# Table of maximum atomic spin moment, degree of spin polarisation near the Fermi level and density of states near the Fermi level for crystals that contain platinum

The table lists the maximum atomic spin moment, degree of spin polarisation near the Fermi level and density of states near the Fermi level of 13 crystals that contain platinum, calculated with PW91 in FLEUR. The crystal structures had been relaxed with PBE beforehand. Mean atomic masses are obtained from the formulas, independently of any calculation.

| crystal | structure | mean atomic mass (u) | max. spin moment of an atom (μB) | degree of spin polarisation (%) | DOS within 0.2 eV of the Fermi level (states/eV per atom) |
|---|---|---|---|---|---|
| MnFePt6 | P4/mmm | 160.16 | 3.788 | 2.62 | 0.8 |
| FePt2 | P-3m1 | 148.67 | 3.009 | 34.81 | 0.8 |
| MnCoPd3Pt3 | Pmm2 | 127.30 | 3.886 | 31.94 | 1.1 |
| FeCoNi3Pt3 | Pmm2 | 109.51 | 3.077 | 68.93 | 1.2 |
| MnCoNi3Pt3 | Pmm2 | 109.40 | 3.622 | 54.21 | 1.1 |
| Ni2PdPt | I4/mmm | 104.72 | 0.781 | 65.67 | 1.5 |
| FeNiPdPt | Pmmm | 104.01 | 3.221 | 57.67 | 0.9 |
| Ni3Pt | Cu3Au type | 92.79 | 0.739 | 66.82 | 1.6 |
| FeNi2Pt | P3m1 | 92.08 | 2.779 | 67.29 | 1.2 |
| Fe3Pt | Cu3Au type | 90.65 | 2.751 | 58.02 | 1.1 |
| FePtB | Fmmm | 87.25 | 2.408 | 34.80 | 0.6 |
| Co2Cu4PdPt | P4mm | 84.19 | 1.807 | 50.26 | 0.7 |
| FePtB2 | Amm2 | 68.14 | 1.331 | 11.65 | 0.4 |

The largest maximum atomic spin moment belongs to MnCoPd3Pt3 (3.886 μB), the smallest maximum atomic spin moment to Ni3Pt (0.739 μB). Crystals with a higher mean atomic mass mostly have a larger maximum atomic spin moment as well. Compare Ni2PdPt with Fe3Pt: the mean atomic mass is 104.72 u and 90.65 u, so Ni2PdPt has the higher mean atomic mass. The maximum atomic spin moment of Ni2PdPt (0.781 μB) is nevertheless smaller than that of Fe3Pt (2.751 μB).

Calculations of this kind do not show whether all of these crystals can be made. Some of them exist only on paper.